This record gives calculated density, formation energy and band gap for 11 crystals that contain selenium. The calculations were run in the unnamed plane-wave code with HSE06. The mean atomic mass listed was obtained from the formula of each crystal.

```
crystal,structure,density (g/cm³),formation energy (eV/atom),band gap (eV),mean atomic mass (u)
Pb7Se2S5,C2/m,7.668,-0.576,0.82,126.3
RuSe2,rutile,7.229,-0.219,0.00,86.3
In2AuBiSe2,I-4m2,7.077,-0.228,0.00,132.3
Cd4HgTe4Se,R3m,6.050,-0.558,0.77,124.0
Y4Cu4Se3SO4,I4mm,6.046,-2.185,2.45,58.9
GeSn2Se4,C2/m,5.729,-0.260,0.00,89.4
AlInSe2,Pmmn,5.022,-0.643,0.55,74.9
MgInAgSe3,Cm,4.840,-0.823,1.19,80.7
Ga2Cu2SeS3,C2,4.652,-0.707,1.94,55.2
GeSe2,P3_121,4.626,-0.211,2.11,76.9
Ge3Se4O2,P1,4.446,-0.620,2.23,62.9
```

- The highest density in the table belonged to Pb7Se2S5, at 7.668 g/cm³, and the lowest to Ge3Se4O2, at 4.446 g/cm³.
- Crystals with a higher mean atomic mass generally had a higher density as well.
- MgInAgSe3 and Y4Cu4Se3SO4 went against this trend. MgInAgSe3 had the higher mean atomic mass of the two (80.7 u against 58.9 u), yet its density was lower: 4.840 g/cm³ against 6.046 g/cm³.
- The density ranking was explained by volume. MgInAgSe3 had heavier atoms than Y4Cu4Se3SO4 but each occupied more space (27.669 Å³ against 16.184 Å³), and density is mean atomic mass over volume per atom.